Crystals that contain silicon and their formation energy and density of states near the Fermi level

This table presents the formation energy and density of states near the Fermi level of 9 crystals that contain silicon. The values were computed with rVV10 using VASP. Mean atomic masses are fixed by the chemical formula and therefore require no calculation.

```
crystal             formation energy (eV/atom)  mean atomic mass (u)  DOS within 0.2 eV of the Fermi level (states/eV per atom)
Nb2Si3Sn2C3 (P3m1)                      0.3874                 54.35                                                      0.675
Si3Ge2 (R-3m)                           0.6203                 45.90                                                      0.428
SnGeSiC (R3m)                           0.2204                 57.86                                                      0.396
NbSi3Ge2C2 (P3m1)                       0.2088                 43.31                                                      0.369
SiSBr2 (C2/m)                          -0.2800                 54.99                                                      0.313
Ni2IrSi6 (P-3m1)                       -0.2769                 53.12                                                      0.301
Pt2Si3Sn2C3 (P3m1)                      0.1034                 74.79                                                      0.288
WSiGe (I4mm)                            0.0304                 94.85                                                      0.212
Si4GeSn3 (P2)                           0.1478                 67.64                                                      0.039
```

The formation energy is highest for Si3Ge2, with 0.6203 eV/atom, and lowest for SiSBr2, with -0.2800 eV/atom. As a rule, those crystals whose formation energy is higher also have a density of states near the Fermi level that is higher. Not every pair follows the trend. Si4GeSn3, whose formation energy is higher than that of SiSBr2 (0.1478 eV/atom versus -0.2800 eV/atom), has a density of states near the Fermi level of 0.039 states/eV per atom, which is lower than the 0.313 states/eV per atom found for SiSBr2. A mean formation energy of 0.2455 eV/atom is found for the 5 entries that contain germanium, against -0.0165 eV/atom for the rest of the table.